Computed Fermi velocities of crystals that contain sodium

For 14 crystals that contain sodium, the Fermi velocities were calculated with PBE using Quantum ESPRESSO 7.5, and the results are collected in the table. The mean atomic mass was taken from the chemical formula and was not calculated.

| crystal | structure | mean Fermi velocity (×10⁵ m/s) | mean atomic mass (u) |
|---|---|---|---|
| NaVS2 | R3m | 0.8 | 35 |
| NaVS2 | P-3m1 | 0.8 | 35 |
| NaS | zinc blende | 1.2 | 28 |
| NaCuF2 | P4/mmm | 1.8 | 31 |
| NaInPCl | P-6m2 | 1.9 | 51 |
| NaSb | zinc blende | 3.0 | 72 |
| NaS | NiAs type | 4.1 | 28 |
| NaS | CsCl type | 4.8 | 28 |
| NaGe2 | CdI2 type | 5.0 | 56 |
| NaIn | Fd-3m | 7.4 | 69 |
| NaPb | P4/mmm | 10.1 | 115 |
| NaBi | P4/mmm | 10.5 | 116 |
| NaPb | CsCl type | 10.9 | 115 |
| NaSb | P4/mmm | 11.3 | 72 |

On the whole, the Fermi velocity was higher where the mean atomic mass was higher, although the tendency was not strict. Comparing NaVS2 (R3m) with NaS (NiAs type) went against the tendency: the mean atomic mass of NaVS2 (R3m) was higher (35 u against 28 u), yet its Fermi velocity was lower (0.8 ×10⁵ m/s against 4.1 ×10⁵ m/s). Among the crystals in the table, 5 contain sulfur. Their mean Fermi velocity came to 2.3 ×10⁵ m/s, while the remaining crystals averaged 6.9 ×10⁵ m/s.